Computed elastic constant C12 and Debye temperature of selected crystals that contain rhenium

Listed below are the elastic constant C12 and Debye temperature of 14 crystals that contain rhenium. All values were obtained from PET-MAD-S 1.6 calculations in UPET 0.3.1.

| crystal | C12 (GPa) | elastic Debye temperature (K) |
|---|---|---|
| MgReN2 (P6_3/mmc) | 248.54 | 588.33 |
| Re2MoO9 (P-3m1) | 127.69 | 603.38 |
| ReMoO6 (P4mm) | 207.03 | 535.31 |
| Re3MoTe4S4 (R3m) | 52.83 | 237.32 |
| ReO3 (ReO3 type) | 72.98 | 591.33 |
| AlRe3 (Fm-3m) | 269.06 | 262.06 |
| TaRe3Te4S4 (R3m) | 56.34 | 215.40 |
| ReW7 (P-4m2) | 135.74 | 339.01 |
| Re3WTe4S4 (R3m) | 53.95 | 237.81 |
| ReWO6 (P4/mmm) | 57.72 | 582.90 |
| ReTeS (F-43m) | 56.51 | 256.96 |
| CsRe2BiO8 (P-3m1) | 19.88 | 124.77 |
| NbRe3Te4S4 (R3m) | 55.44 | 212.30 |
| TiRe3Te4S4 (R3m) | 58.53 | 215.89 |

In general, the Debye temperature is higher where the elastic constant C12 is higher. An exception is AlRe3: its elastic constant C12 is higher than that of ReO3 (269.06 GPa against 72.98 GPa), yet its Debye temperature is lower (262.06 K against 591.33 K). Although the elastic constant C12 of ReWO6 (57.72 GPa) is close to that of TiRe3Te4S4 (58.53 GPa), their Debye temperature differs markedly: 582.90 K against 215.89 K.